Maximum atomic spin moments of crystals of three elements

I run PW91 calculations in SIESTA 5.4.2 for 12 crystals of three elements, and the table shows the resulting maximum atomic spin moments. I relaxed the crystal structures beforehand with PBEsol, a different method from the one behind these values. The column with the mean atomic mass needs no calculation beyond the formula.

| crystal | structure | max. spin moment of an atom (μB) | mean atomic mass (u) |
|---|---|---|---|
| GaCuO2 | P3m1 | 0.1 | 41.32 |
| Ta2Co7Mo4 | R3m | 0.8 | 89.09 |
| VPtSi | half-Heusler | 1.1 | 91.37 |
| MgNi2O3 | P-3m1 | 1.6 | 31.61 |
| NbCo2Cu | P3m1 | 1.7 | 68.58 |
| CoNi6Pd | P4/mmm | 1.8 | 64.69 |
| CoNiPd | P3m1 | 1.8 | 74.68 |
| Cr3CN2 | P-3m1 | 2.3 | 32.67 |
| TiCrSb2 | P-3m1 | 2.6 | 85.85 |
| Fe3Co2Ni7 | P-4m2 | 2.9 | 58.02 |
| FeCoNi6 | P4/mmm | 2.9 | 58.37 |
| MnRh2O4 | spinel | 4.3 | 46.39 |

Of all the crystals here, MnRh2O4 comes out with the largest maximum atomic spin moment (4.3 μB), while GaCuO2 has the smallest (0.1 μB). I see no clear relation between the maximum atomic spin moment and the mean atomic mass in this table.